Using MACE 0.3.16, I obtained the longitudinal speed of sound, bulk modulus and formation energy of 12 crystals that contain oxygen at the MACE-MPA-0 level. These calculated values are listed in the table.

```
crystal         structure  longitudinal speed of sound (km/s)  bulk modulus (GPa)  formation energy (eV/atom)
Cs4Na3LiSi2O8          P1                               3.295                  29                     -2.1499
KNaSb2O6               R3                               4.525                  51                     -1.7776
AlP3O9                 Cc                               7.345                  70                     -2.5222
CuAgO                Cmme                               3.390                  70                     -0.3537
MgZnSiO4       I2_12_12_1                               6.799                 112                     -2.5501
Ba2SrSn3O9          P-3m1                               6.083                 135                     -2.3306
Ti3Cd2O8             R-3m                               6.427                 135                     -2.5172
Al3InO6                Pm                               6.497                 136                     -2.5604
Y2CuO4             I4/mmm                               6.299                 150                     -2.8119
Sr3Hf2NbO9         P4/mmm                               6.466                 164                     -3.3176
Ba2SrCaTi4O12      I4/mmm                               7.663                 174                     -3.2342
BaNb2SnO6          P4/mmm                               6.169                 175                     -2.4463
```

The formation energy and the bulk modulus broadly run against each other in this table. A higher formation energy usually comes with a lower bulk modulus. I find a departure from this tendency in BaNb2SnO6 and Al3InO6. The formation energy is -2.4463 eV/atom for BaNb2SnO6 and -2.5604 eV/atom for Al3InO6, so it is higher for BaNb2SnO6, yet the bulk modulus of BaNb2SnO6, 175 GPa, is higher than the 136 GPa of Al3InO6. The comparison of Ba2SrSn3O9 with AlP3O9 runs against the tendency too: the formation energy is higher for Ba2SrSn3O9 (-2.3306 eV/atom) than for AlP3O9 (-2.5222 eV/atom), but the bulk modulus of Ba2SrSn3O9 (135 GPa) is higher than the 70 GPa I calculate for AlP3O9.